**Point defects in crystals that contain germanium: substitution energy, change in volume per atom and distance to the site's neighbours**

Listed below are the substitution energy, change in volume per atom and distance to the site's neighbours of 15 point defects in crystals that contain germanium, as calculated in UPET with PET-MAD-S 1.6.

```
crystal      crystal structure                      defect  substitution energy (eV)  change in volume (%)  mean distance to neighbours (Å)
PdIrGe                   P-62m  Al-doped, cell of 27 atoms                    -0.647                -0.238                            2.556
WSiGe                     I4mm   V-doped, cell of 27 atoms                    -0.504                -0.596                            2.630
SiGeSn2                   P3m1  Ga-doped, cell of 32 atoms                    -0.265                 0.163                            2.571
Si4Ge3C                   Amm2  As-doped, cell of 32 atoms                    -0.152                -0.224                            2.370
Si5Ge                     C2/m  As-doped, cell of 36 atoms                     0.068                -0.091                            2.449
Si11Ge                      C2  As-doped, cell of 36 atoms                     0.101                 0.159                            2.431
Si3Ge                       Cm  Ga-doped, cell of 24 atoms                     0.153                 0.717                            2.390
Si3GeSn                    R3m  Sb-doped, cell of 30 atoms                     0.240                 0.066                            2.577
SiGe7                     P3m1  As-doped, cell of 32 atoms                     0.356                 1.042                            2.522
Si3Ge4                     R3m  Sn-doped, cell of 42 atoms                     0.453                 1.229                            2.565
SiGe                        Pm  Al-doped, cell of 24 atoms                     0.479                 1.421                            2.421
CdCu2GeSe4               I-42m  Sb-doped, cell of 32 atoms                     1.057                 2.119                            2.641
SiGe2Sn                    R3m   B-doped, cell of 32 atoms                     1.188                -2.567                            2.218
SiGeO4                    Cmmm  Ga-doped, cell of 24 atoms                     1.388                 1.630                            1.932
Ni3Pd3Si2Ge                P-6  Bi-doped, cell of 27 atoms                     2.531                 4.635                            2.689
```

The highest substitution energy in the table belongs to Bi-doped Ni3Pd3Si2Ge, at 2.531 eV, while the lowest is that of Al-doped PdIrGe, at -0.647 eV. As a general tendency, rather than a rule, the crystals with a higher substitution energy are also those with a larger change in volume per atom. B-doped SiGe2Sn departs from this tendency: its substitution energy is higher than that of Ga-doped SiGeSn2 (1.188 eV against -0.265 eV), yet its change in volume per atom is smaller (-2.567 % against 0.163 %). Energies are reported for neutral defects, the atoms being exchanged with the pure elements.